The following table gives the volume per atom and minimum optical phonon frequency for 12 crystals that contain calcium. These values come from MACE-MPA-0 calculations carried out in MACE 0.3.16.

| crystal | structure | volume per atom (Å³) | min. optical phonon at Γ (cm⁻¹) |
|---|---|---|---|
| CaMgSO | Pmmm | 18.4 | -192.72 |
| NaCa2V3O10 | P4/mmm | 12.6 | -215.02 |
| CaZn10Cd | P6/mmm | 17.4 | -34.62 |
| SrCaHf2O6 | Fm-3m | 14.0 | -205.63 |
| Ca4As2Se | P-6m2 | 36.6 | 59.06 |
| CaTi2PbO6 | I4mm | 13.6 | -50.25 |
| Ca2ZnMoO6 | I4/m | 12.2 | -144.30 |
| CaGa6 | Pm-3m | 30.7 | -39.08 |
| BaCaO2 | P-6m2 | 17.8 | 102.33 |
| CsCaBr3 | cubic perovskite | 38.5 | 31.48 |
| CaTiAl2O6 | P4/mmm | 9.8 | -321.07 |
| CaCdAsBr | P-6m2 | 31.2 | 26.42 |

Values of the volume per atom lie between 9.8 Å³, for CaTiAl2O6, and 38.5 Å³, for CsCaBr3. The minimum optical phonon frequency mostly increases together with the volume per atom. CaCdAsBr departs from this trend. Its volume per atom is larger than that of BaCaO2 (31.2 Å³ against 17.8 Å³), yet its minimum optical phonon frequency is lower (26.42 cm⁻¹ against 102.33 cm⁻¹). A second exception is found for CaMgSO and CaZn10Cd. CaMgSO has the larger volume per atom of the two (18.4 Å³ against 17.4 Å³), yet its minimum optical phonon frequency is lower than that of CaZn10Cd (-192.72 cm⁻¹ against -34.62 cm⁻¹). The 7 crystals that contain oxygen have a mean volume per atom of 14.1 Å³, compared with 30.9 Å³ for the others. Any negative frequency in the phonon table corresponds to an imaginary mode. Such a mode means that the structure is not stable as given.